**Crystals that contain selenium: elastic constant C13, elastic constant C33 and elastic constant C12**

We run MACE with MACE-MPA-0 on 10 crystals that contain selenium and report their calculated elastic constant C13, elastic constant C33 and elastic constant C12 in the table. Unlike the other columns, the mean atomic mass depends only on the formula.

```
crystal,C13 (GPa),C33 (GPa),C12 (GPa),mean atomic mass (u)
Sr3SnSe (P3m1),3,19,39,92.1
Pb4Te2SeS (P4/mmm),15,89,39,149.4
Mg5Te4Se (R3m),26,66,30,71.1
ZrHgSeO2 (P4/mmm),27,93,73,80.6
Pb5Te4Se (R-3m),30,58,22,162.5
Mg2Hg2SeS3 (R3m),32,82,40,78.1
ZnBeCdSe3 (P3m1),33,116,41,70.6
Ge4SeS7 (R3m),34,120,38,49.5
AlInSe3 (R32),38,97,58,75.7
Cu2SeS (P-6m2),75,110,94,59.5
```

Where the elastic constant C33 is higher, the elastic constant C13 is usually higher too. One exception involves Pb4Te2SeS and Pb5Te4Se. The elastic constant C33 of Pb4Te2SeS is higher (89 GPa against 58 GPa), but its elastic constant C13 is lower (15 GPa against 30 GPa). At 75 GPa, the elastic constant C13 of Cu2SeS exceeds that of every other crystal here, and at 3 GPa, the elastic constant C13 of Sr3SnSe falls below all the rest.